# Table of density and mean nearest-neighbour distance for crystals that contain tin

We have now calculated the density and mean nearest-neighbour distance for 12 crystals that contain tin, using revPBE in SIESTA, and the results are collected in the table.

| crystal | density (g/cm³) | mean nearest-neighbour distance (Å) |
|---|---|---|
| Hf4ZnSn (C2/m) | 11.64 | 2.97 |
| Cu2AgSn (P2_1/m) | 8.73 | 2.71 |
| AuSn4 (Ccce) | 8.18 | 2.95 |
| LuAlSn (Imma) | 7.66 | 2.94 |
| AgPdSn8 (C222) | 7.22 | 2.88 |
| SnPbTeS (R3m) | 6.41 | 3.05 |
| Ba2TiSnO6 (Fm-3m) | 6.28 | 2.21 |
| Zr2GeSn (P3m1) | 6.23 | 2.87 |
| Sn3TeSeS (Imm2) | 5.50 | 2.98 |
| Sr2TiSnO6 (Fm-3m) | 5.44 | 2.16 |
| Si5Ge5SnC (Cm) | 4.08 | 2.29 |
| Ba3Sr3Sn2S2 (P-4m2) | 3.99 | 3.15 |

Of the crystals in the table, Hf4ZnSn has the highest density, at 11.64 g/cm³, and Ba3Sr3Sn2S2 the lowest, at 3.99 g/cm³. The mean nearest-neighbour distance and the density don't seem to be connected in any clear way here. Splitting the table, we find a mean density of 5.30 g/cm³ for the 3 crystals that contain sulfur and 7.27 g/cm³ for the others. Not every crystal in this list is known to be makeable, and calculations like these cannot tell us. Some exist only on paper.